Listed below are the mean nearest-neighbour distance and formation energy of 7 crystals of space group R32. None of the values is taken from experiment: each was calculated with MACE-MPA-0, with MACE used for the runs.

```
crystal,mean nearest-neighbour distance (Å),formation energy (eV/atom)
Pt6TeSe5,2.59,-0.1069
Mn6TeSe5,2.68,-0.3512
BaHfAl2O6,2.02,-3.0006
Sc3BiO6,2.12,-3.0579
LaTiAl2O6,1.97,-3.0994
SrHfAl2O6,1.97,-3.1472
CaHfAl2O6,1.95,-3.2091
```

The formation energy and the mean nearest-neighbour distance are seen to rise together in most cases, so that crystals with a higher formation energy tend to show a larger mean nearest-neighbour distance. Exceptions do occur. For Pt6TeSe5, a formation energy of -0.1069 eV/atom is found together with a mean nearest-neighbour distance of 2.59 Å, and for Mn6TeSe5, a formation energy of -0.3512 eV/atom together with a mean nearest-neighbour distance of 2.68 Å. Thus Pt6TeSe5 has the higher formation energy, but its mean nearest-neighbour distance is smaller. Along CaHfAl2O6 -3.2091 eV/atom, SrHfAl2O6 -3.1472 eV/atom, BaHfAl2O6 -3.0006 eV/atom, where one element moves down its group while the rest is kept fixed, the formation energy increases steadily.